# Crystals of space group Cmcm: computed density, mean nearest-neighbour distance and band gap

The table lists 7 crystals of space group Cmcm. For each, the density, mean nearest-neighbour distance and band gap come from PBE calculations run in the unnamed code.

<table>
<tr><th>crystal</th><th>density (g/cm³)</th><th>mean nearest-neighbour distance (Å)</th><th>band gap (eV)</th></tr>
<tr><td>VPO4</td><td>3.63</td><td>1.6154</td><td>0.00</td></tr>
<tr><td>CsLaZnTe3</td><td>4.92</td><td>2.9965</td><td>1.59</td></tr>
<tr><td>Ca2InN</td><td>3.88</td><td>2.5288</td><td>0.00</td></tr>
<tr><td>TaAgS3</td><td>6.77</td><td>2.5018</td><td>0.00</td></tr>
<tr><td>Au2PbP2</td><td>10.16</td><td>2.4237</td><td>0.00</td></tr>
<tr><td>NiAgO2</td><td>7.06</td><td>1.9862</td><td>0.00</td></tr>
<tr><td>InCl</td><td>3.98</td><td>2.8695</td><td>1.42</td></tr>
</table>

The mean nearest-neighbour distance ranges from 1.6154 Å for VPO4 to 2.9965 Å for CsLaZnTe3. As a tendency, a larger mean nearest-neighbour distance goes with a larger band gap.

With PBE, calculated band gaps usually come out smaller than measured ones.